Point defects in crystals that contain tungsten, calculated density of states near the Fermi level and distance to the site's neighbours

The table below lists density of states near the Fermi level and distance to the site's neighbours for 9 point defects in crystals that contain tungsten, calculated with LDA in the unnamed plane-wave code.

```
crystal	crystal structure	defect	DOS within 0.4 eV of the Fermi level (states/eV per atom)	mean distance to neighbours (Å)
CrW2MoN4	P-3m1	Ni-doped, cell of 32 atoms	0.481	2.110
Nb2VWO8	P2/m	F-doped, cell of 24 atoms	0.508	2.167
TiWC2	R-3m	B-doped, cell of 52 atoms	0.327	2.172
WSiC2	P6_3mc	5.56% Bi	0.383	2.250
WMoN2	P3m1	25% O	0.506	2.273
WMo3N4	P3m1	12.5% O	0.450	2.330
WB	I4_1/amd	5% Ta	0.302	2.346
Ti5WC6	C2/m	Cl-doped, cell of 36 atoms	0.270	2.378
WSiGe	Cmmm	Sb-doped, cell of 36 atoms	0.213	2.742
```

Density of states near the Fermi level generally runs against distance to the site's neighbours: crystals whose distance to the site's neighbours is larger mostly have a lower density of states near the Fermi level. The tendency does not hold for WMoN2 with 25% O and B-doped TiWC2. With distance to the site's neighbours values of 2.273 Å and 2.172 Å, the density of states near the Fermi level of WMoN2 with 25% O is higher: 0.506 states/eV per atom against 0.327 states/eV per atom. Values of density of states near the Fermi level range from 0.213 states/eV per atom for Sb-doped WSiGe to 0.508 states/eV per atom for F-doped Nb2VWO8.